# Calculated values: change in volume per atom and distance to the site's neighbours of point defects in crystals that contain oxygen

This table covers 9 point defects in crystals that contain oxygen. For each it gives change in volume per atom and distance to the site's neighbours, as calculated with SevenNet-l3i5 using SevenNet.

```
crystal     crystal structure                      defect  change in volume (%)  mean distance to neighbours (Å)
HfSiSn2O8                Cmmm   N-doped, cell of 24 atoms                  0.32                             1.83
Ag2O                    Pn-3m   N-doped, cell of 24 atoms                  0.00                             2.04
Ba3Hf2SnO9              P-3m1   N-doped, cell of 30 atoms                  0.71                             2.12
LiTiO2                 P4/mmm   H-doped, cell of 32 atoms                  0.40                             2.12
MgAl2O4                  Cmcm  Na-doped, cell of 42 atoms                  1.27                             2.26
TiV3O8                   P2/m                     12.5% P                 15.08                             2.27
RbSn2P3O12                R-3  Bi-doped, cell of 36 atoms                  3.28                             2.30
MgCu2O3                  Pmmn  As-doped, cell of 48 atoms                  3.03                             2.31
AlInO2               P6_3/mmc  Pb-doped, cell of 32 atoms                  1.46                             2.40
```

At 15.08 %, the change in volume per atom of TiV3O8 with 12.5% P is the largest here. The change in volume per atom of N-doped Ag2O, 0.00 %, is the smallest. Where the change in volume per atom is larger, the distance to the site's neighbours is mostly larger as well. TiV3O8 with 12.5% P and Pb-doped AlInO2 go against this. The change in volume per atom of TiV3O8 with 12.5% P is larger, 15.08 % against 1.46 %. Yet its distance to the site's neighbours is smaller, 2.27 Å against 2.40 Å.